This table records the defect formation energy and outward shift of the neighbours calculated for 10 point defects in crystals that contain germanium. UPET was used with PET-OMat-S throughout.

| crystal | crystal structure | defect | defect formation energy (eV) | mean outward shift of neighbours (Å) |
|---|---|---|---|---|
| Si3GeSnC3 | P3m1 | C vacancy (next to 1 Si), cell of 31 atoms | −0.44 | −0.22 |
| SiGe2Sn | P3m1 | Ge-on-Si antisite (next to 1 Ge and 3 Si), cell of 32 atoms | −0.13 | 0.05 |
| BeGeAs2 | P3m1 | As-on-Ge antisite, cell of 36 atoms | 0.76 | 0.04 |
| NaLiAu2Ge2 | Imm2 | Na vacancy, cell of 23 atoms | 1.39 | −0.04 |
| SiGeSn2 | P3m1 | Ge vacancy (next to 3 Si and 1 Sn), cell of 31 atoms | 1.72 | −0.52 |
| W2MoSi5Ge | Fmm2 | Si vacancy (next to 3 Ge, 3 Mo, 2 Si and 2 W), cell of 26 atoms | 1.82 | 0.00 |
| Hf3Ge2 | P4/mbm | Hf vacancy (6-fold site), cell of 29 atoms | 3.07 | −0.08 |
| Si3Ge | Pmn2_1 | Ge vacancy, +1.5% biaxial strain in the (001) plane, cell of 31 atoms | 3.69 | −0.29 |
| ZnGeCl6 | – | Zn vacancy, sheet, cell of 31 atoms | 5.23 | 0.02 |
| SiGeO4 | P2_1/c | Si vacancy, cell of 35 atoms | 13.82 | 0.12 |

The largest outward shift of the neighbours in the table, 0.12 Å, was found for the Si vacancy in SiGeO4. The smallest, −0.52 Å, was found for the Ge vacancy in SiGeSn2. The outward shifts of the neighbours did not follow the defect formation energies in any clear way. Splitting the table into the 3 crystals that contain tin and the rest gave mean outward shifts of the neighbours of −0.23 Å and −0.03 Å. All defects were taken as neutral, with energies referred to atoms exchanged with the pure elements.